# Table of gap between filled and empty levels and defect formation energy: point defects in crystals that contain potassium

For this sheet I ran PBE calculations in VASP on 14 point defects in crystals that contain potassium. The table gives the resulting gap between filled and empty levels and defect formation energy.

\begin{tabular}{lrrrr}
\hline
crystal & crystal structure & defect & gap between filled and empty levels (eV) & defect formation energy (eV) \\
\hline
K2TaNbO6 & P4/mmm & K interstitial, cell of 31 atoms & 0.0 & 5.30 \\
K4BeAsP & R3m & Be-on-P antisite, cell of 28 atoms & 0.4 & 4.47 \\
K2PdC2 & P-3m1 & C vacancy, cell of 29 atoms & 0.7 & 4.01 \\
KCrS2 & R-3m & Cr vacancy, cell of 27 atoms & 0.0 & 3.78 \\
KZnP & P6\_3/mmc & Zn vacancy, −1\% biaxial strain in the (0001) plane, cell of 23 atoms & 0.0 & 2.12 \\
KCl & rock salt & O interstitial, cell of 33 atoms & 3.3 & 1.22 \\
KNaCl2 & R-3m & O interstitial, cell of 29 atoms & 3.3 & 1.11 \\
KCrP2S7 & C2 & S vacancy (site 4 of 4), cell of 32 atoms & 1.1 & 1.05 \\
RbK5S6 & Amm2 & S vacancy (site 1 of 2), cell of 35 atoms & 1.5 & 0.99 \\
KCuH3 & I4/mcm & Cu vacancy, cell of 29 atoms & 0.0 & 0.60 \\
Cs2KScCl6 & Fm-3m & K-on-Cs antisite, cell of 30 atoms & 4.0 & 0.48 \\
RbKIBr & P4/mmm & Rb-on-K antisite, cell of 32 atoms & 4.0 & -0.02 \\
K3BrCl2 & P-3m1 & Cl-on-Br antisite, cell of 36 atoms & 4.5 & -0.31 \\
KInS2 & R-3m & O interstitial, cell of 29 atoms & 1.6 & -1.01 \\
\hline
\end{tabular}

The defect formation energy and the gap between filled and empty levels tend to move in opposite directions: where the defect formation energy is higher, the gap between filled and empty levels is mostly smaller. The tendency does not hold for the O interstitial in KCl and the Cu vacancy in KCuH3: although the defect formation energy of the O interstitial in KCl (1.22 eV) is higher than that of the Cu vacancy in KCuH3 (0.60 eV), the gap between filled and empty levels of the O interstitial in KCl (3.3 eV) is larger than that of the Cu vacancy in KCuH3 (0.0 eV). Comparing the K-on-Cs antisite in Cs2KScCl6 with the O interstitial in KInS2 gives another exception: although the K-on-Cs antisite in Cs2KScCl6 has the higher defect formation energy, 0.48 eV against -1.01 eV, its gap between filled and empty levels (4.0 eV) is larger than that of the O interstitial in KInS2 (1.6 eV). Among these crystals, the defect formation energy of the K interstitial in K2TaNbO6 is highest, at 5.30 eV, while that of the O interstitial in KInS2 is lowest, at -1.01 eV.

The defect energies are for neutral defects, with atoms exchanged with the pure elements.